# Crystals that contain scandium: calculated volume per atom, Debye temperature and Poisson's ratio

The table below lists the calculated volume per atom, Debye temperature and Poisson's ratio of 10 crystals that contain scandium. All values were obtained with MACE-MPA-0+D3(BJ) in MACE.

| crystal | volume per atom (Å³) | elastic Debye temperature (K) | Poisson's ratio |
|---|---|---|---|
| ScIn2Cu3O6 (C2/m) | 13.7 | 340 | 0.3802 |
| BaSc2TiO6 (Imm2) | 12.9 | 476 | 0.3093 |
| ScGa3O6 (R32) | 10.3 | 575 | 0.3192 |
| Sc2AlGaO6 (R3) | 10.4 | 682 | 0.2953 |
| Sc2AlInO6 (R3) | 11.1 | 626 | 0.2940 |
| Sc2ZnO4 (spinel) | 12.0 | 593 | 0.3141 |
| ScAlIn2O6 (R3) | 11.5 | 561 | 0.2969 |
| MgSc4HfIn2O12 (C2) | 14.2 | 312 | 0.4002 |
| YSc2In2N5 (R-3m) | 12.4 | 584 | 0.2469 |
| YSc7In4N12 (I4mm) | 12.0 | 668 | 0.2217 |

The largest volume per atom in the table belongs to MgSc4HfIn2O12 (14.2 Å³), and the smallest belongs to ScGa3O6 (10.3 Å³). As a rule, though not without exceptions, a higher Debye temperature goes along with a smaller volume per atom in this set. The trend does not hold for YSc7In4N12 and ScGa3O6. Although the Debye temperature of YSc7In4N12, 668 K, is higher than that of ScGa3O6, 575 K, its volume per atom is larger, at 12.0 Å³ against 10.3 Å³. YSc2In2N5 and ScAlIn2O6 likewise do not follow the pattern: with a Debye temperature of 584 K, YSc2In2N5 lies above ScAlIn2O6 at 561 K, but the volume per atom of YSc2In2N5, 12.4 Å³, is larger than the 11.5 Å³ found for ScAlIn2O6.